Calculated values of outward shift of the neighbours and defect formation energy for point defects in crystals that contain rhodium

The table below gives the outward shift of the neighbours and defect formation energy for 15 point defects in crystals that contain rhodium. All values were obtained from PET-OMat-S calculations carried out in UPET 0.3.1.

```
crystal     crystal structure                                                                defect  mean outward shift of neighbours (Å)  defect formation energy (eV)
PtRh                   P4/mmm                                   Pt-on-Rh antisite, cell of 32 atoms                                 0.018                         0.072
BaRh2             cubic Laves                                          Rh vacancy, cell of 23 atoms                                 0.142                         0.480
Al4CuRh                  I422                                   Al-on-Cu antisite, cell of 24 atoms                                 0.086                         0.535
Li4RhH4                  I4/m                                           H vacancy, cell of 35 atoms                                 0.075                         0.837
RhB                 NiAs type                                           B vacancy, cell of 31 atoms                                 0.001                         0.906
CuRh2Se4               spinel                                   Cu-on-Rh antisite, cell of 28 atoms                                 0.016                         1.115
Li4ZnRh2Pb                R3m                            Li vacancy (site 4 of 4), cell of 31 atoms                                -0.063                         1.174
RhF3                     R-3c                                           F vacancy, cell of 31 atoms                                -0.075                         1.671
Fe4Co3Rh               P4/mmm                            Co vacancy (site 3 of 3), cell of 31 atoms                                -0.066                         1.794
CoRh                  WC type  Rh vacancy, +2% biaxial strain in the (0001) plane, cell of 35 atoms                                -0.034                         2.053
Al5Rh4Ir                 P4/m                           Al vacancy (next to 8 Rh), cell of 29 atoms                                 0.001                         2.252
CaRh2             cubic Laves                                          Ca vacancy, cell of 23 atoms                                -0.036                         3.296
Nb3Rh                   Pm-3n                                          Rh vacancy, cell of 31 atoms                                 0.007                         4.100
Rh2As            antifluorite                                   Rh-on-As antisite, cell of 24 atoms                                 0.033                         4.319
Rh2P             antifluorite                                    P-on-Rh antisite, cell of 24 atoms                                 0.100                         4.726
```

The defect formation energy ranges from 0.072 eV for the Pt-on-Rh antisite in PtRh to 4.726 eV for the P-on-Rh antisite in Rh2P. The outward shift of the neighbours and the defect formation energy vary largely independently of one another in the present data. All defects considered are neutral, with energies given for atoms exchanged with the pure elements.